### Surface energy and mean nearest-neighbour distance computed for films that contain platinum

For 20 films that contain platinum, surface energy and mean nearest-neighbour distance were calculated with PBE using VASP and are tabulated below.

<table>
<tr><th>crystal</th><th>crystal structure</th><th>film</th><th>surface energy (J/m²)</th><th>mean nearest-neighbour distance (Å)</th></tr>
<tr><td>Pt4Ir(001)</td><td>I4/m</td><td>5.9 Å</td><td>2.019</td><td>2.71</td></tr>
<tr><td>PtMo(100)</td><td>Pmma</td><td>6.8 Å</td><td>2.302</td><td>2.71</td></tr>
<tr><td>MgPtSb(110)</td><td>half-Heusler</td><td>11.2 Å</td><td>0.838</td><td>2.68</td></tr>
<tr><td>NiPtTe2(10-10)</td><td>P-3m1</td><td>3.6 Å</td><td>0.322</td><td>2.67</td></tr>
<tr><td>LaPtGe(110)</td><td>I4_1md</td><td>6.1 Å</td><td>0.968</td><td>2.64</td></tr>
<tr><td>Fe3Pt(111)</td><td>Cu3Au type</td><td>6.5 Å</td><td>1.900</td><td>2.62</td></tr>
<tr><td>Al2PtRh(110)</td><td>P4/mmm</td><td>6.6 Å</td><td>1.197</td><td>2.58</td></tr>
<tr><td>YPt2Si2(100)</td><td>P4/nmm</td><td>8.4 Å</td><td>1.266</td><td>2.53</td></tr>
<tr><td>Ni4Pt3(100)</td><td>C2/m</td><td>16.0 Å</td><td>2.018</td><td>2.53</td></tr>
<tr><td>Cu6Pt(100)</td><td>C2/m</td><td>8.6 Å</td><td>1.364</td><td>2.53</td></tr>
<tr><td>Al4CuPt(110)</td><td>Cmme</td><td>8.9 Å</td><td>1.104</td><td>2.52</td></tr>
<tr><td>TiPtSiGe(100)</td><td>Pmn2_1</td><td>7.3 Å</td><td>1.480</td><td>2.48</td></tr>
<tr><td>Ti3NiPt2Ge3(100)</td><td>I-4m2</td><td>4.1 Å</td><td>1.643</td><td>2.46</td></tr>
<tr><td>FeNiPtMo(110)</td><td>P4mm</td><td>3.8 Å</td><td>2.182</td><td>2.45</td></tr>
<tr><td>CoNiPt(100)</td><td>Imm2</td><td>4.0 Å</td><td>2.103</td><td>2.44</td></tr>
<tr><td>TiPtSi2(100)</td><td>Pmn2_1</td><td>3.6 Å</td><td>1.419</td><td>2.40</td></tr>
<tr><td>PtRuSiGe(001)</td><td>P2_1</td><td>9.9 Å</td><td>1.458</td><td>2.39</td></tr>
<tr><td>CoPtSiGe(100)</td><td>P2_1</td><td>9.6 Å</td><td>0.686</td><td>2.38</td></tr>
<tr><td>CoNiPt2Si2(11-20)</td><td>R3m</td><td>3.9 Å</td><td>1.723</td><td>2.27</td></tr>
<tr><td>CoPtSeO(11-20)</td><td>R3m</td><td>7.9 Å</td><td>0.439</td><td>2.03</td></tr>
</table>

The highest surface energy belongs to PtMo(100), at 2.302 J/m². The lowest surface energy belongs to NiPtTe2(10-10), at 0.322 J/m². No clear link between mean nearest-neighbour distance and surface energy appears in these data. Ni4Pt3(100) and Al4CuPt(110) have nearly the same mean nearest-neighbour distance (2.53 Å and 2.52 Å) but a clearly different surface energy (2.018 J/m² and 1.104 J/m²).